For 15 crystals of space group I-4, the band gap and lattice parameter c were calculated at the r2SCAN+SOC level using the unnamed code. The results are collected in the following table.

| crystal | band gap (eV) | c (Å) |
|---|---|---|
| LiCuHgPbTe4 | 0.000 | 12.46 |
| In2AgAuS4 | 0.160 | 11.41 |
| TlCu2BSe4 | 0.201 | 10.98 |
| In2CuAgS4 | 0.429 | 11.35 |
| Cu2ZnSnS4 | 0.468 | 10.82 |
| ZnCuAgSnS4 | 0.521 | 11.04 |
| Cd2SiGeAs4 | 0.543 | 11.12 |
| MgCuAgSiSe4 | 1.103 | 11.27 |
| GaAuSnS4 | 1.154 | 10.43 |
| HfZnCu2Se4 | 1.278 | 11.41 |
| Cd2SiGeP4 | 1.611 | 10.65 |
| GaAgSnS4 | 1.861 | 10.20 |
| LiGaSnS4 | 2.747 | 10.18 |
| NaGaSnS4 | 2.896 | 9.15 |
| ZrHf2TiO8 | 3.890 | 10.42 |

In general, the larger the lattice parameter c, the smaller the band gap, although the trend is not strict. Compare HfZnCu2Se4 and TlCu2BSe4: the lattice parameter c is 11.41 Å for HfZnCu2Se4 and 10.98 Å for TlCu2BSe4, so HfZnCu2Se4 has the larger lattice parameter c. Its band gap, however, is larger: 1.278 eV against 0.201 eV. Of all entries, LiCuHgPbTe4 has the largest lattice parameter c (12.46 Å) and NaGaSnS4 the smallest (9.15 Å). The lattice parameter c hardly separates GaAuSnS4 (10.43 Å) from ZrHf2TiO8 (10.42 Å). The band gap does: 1.154 eV against 3.890 eV.